## Mean nearest-neighbour distance, density and formation energy across crystals that contain chromium

For 12 crystals that contain chromium, mean nearest-neighbour distance, density and formation energy were calculated with LDA in the unnamed plane-wave code and are tabulated below. Mean atomic masses are taken from the formulas rather than computed.

| crystal | mean nearest-neighbour distance (Å) | mean atomic mass (u) | density (g/cm³) | formation energy (eV/atom) |
|---|---|---|---|---|
| RbVCrO6 (Imma) | 1.9239 | 31.6 | 4.2 | -2.1817 |
| CrAlWN3 (R32) | 2.0361 | 50.8 | 9.7 | -0.8755 |
| CrMoO6 (P42_12) | 1.7256 | 30.5 | 4.1 | -1.9415 |
| CrWSi2Ge2 (Amm2) | 2.5491 | 72.9 | 9.2 | -0.1855 |
| Cr2Te3 (R-3) | 2.6482 | 97.4 | 7.4 | -0.0450 |
| CrFe3Ge8 (C222) | 2.4672 | 66.7 | 8.2 | -0.1310 |
| Mn2CrGaN (P4/mmm) | 2.0046 | 49.1 | 8.0 | -0.4637 |
| Mn2CrGaN (Pmm2) | 2.0033 | 49.1 | 8.0 | -0.4638 |
| CrAl10W (P312) | 2.6740 | 42.1 | 4.8 | -0.1345 |
| CrB4 (Immm) | 1.7814 | 19.0 | 4.4 | -0.3496 |
| Cr2Se3 (R-3) | 2.4514 | 68.2 | 6.5 | -0.4172 |
| Cr2Pd3Pt3 (Fmmm) | 2.6945 | 126.1 | 15.1 | -0.1218 |

Cr2Te3 has the highest formation energy (-0.0450 eV/atom), RbVCrO6 the lowest (-2.1817 eV/atom). A higher formation energy tends to go with a larger mean nearest-neighbour distance. Counter to this, the mean nearest-neighbour distance of CrB4 (1.7814 Å) is smaller than that of CrAlWN3 (2.0361 Å), although CrB4 has the higher formation energy (-0.3496 eV/atom against -0.8755 eV/atom).